### Crystals that contain phosphorus: elastic constant C11, elastic constant C44 and Young's modulus

This table lists the elastic constant C11, elastic constant C44 and Young's modulus of 11 crystals that contain phosphorus, which I calculated with PET-OMAD-S in UPET.

```
crystal,structure,C11 (GPa),C44 (GPa),Young's modulus (GPa)
Rb3Y2P3,R-3m,44.60,1.7,15.36
Na3PSe4,P-42_1c,39.31,8.9,27.05
In4BiP3,P-43m,74.25,30.7,60.94
In2SbP3,P-6m2,95.34,27.6,68.63
In3BAs2P2,R3m,99.84,24.7,73.49
Na2Mg3P2S,P4/mmm,93.13,27.3,74.69
Al2InAsP2,I-4m2,127.08,44.9,88.96
Ga3InP4,I-42m,108.63,50.3,99.09
AlGaBP3,P3m1,163.67,48.5,136.89
NaLiAsPN4,I-4,226.89,93.1,156.88
AlB2AsP2,P3m1,199.53,53.1,166.73
```

Most crystals with a higher Young's modulus also come out with a higher elastic constant C44. Against this tendency, the elastic constant C44 of In3BAs2P2 (24.7 GPa) is lower than that of In4BiP3 (30.7 GPa), although In3BAs2P2 has a higher Young's modulus (73.49 GPa against 60.94 GPa). Of the crystals in the table, 4 contain arsenic. Their mean elastic constant C44 is 53.9 GPa, while the others average 27.9 GPa.